Fermi velocity, density of states near the Fermi level and formation energy computed for crystals that contain magnesium

Below are the Fermi velocity, density of states near the Fermi level and formation energy of 6 crystals that contain magnesium. The calculations used PBE as implemented in SIESTA 5.4.2.

| crystal | structure | mean Fermi velocity (×10⁵ m/s) | DOS within 0.2 eV of the Fermi level (states/eV per atom) | formation energy (eV/atom) |
|---|---|---|---|---|
| MgNiBi | half-Heusler | 6.358 | 0.51 | -0.107 |
| MgReAs2 | R3m | 2.393 | 1.00 | 0.403 |
| LiMgBi | half-Heusler | 6.455 | 0.27 | -0.271 |
| LuMgHg2 | Heusler | 9.683 | 0.32 | -0.804 |
| MgIrSb2 | R3m | 5.078 | 0.60 | 0.318 |
| Li2MgSn | Heusler | 8.134 | 0.23 | -0.347 |

The crystal first in Fermi velocity is last in formation energy, and so on through the whole table.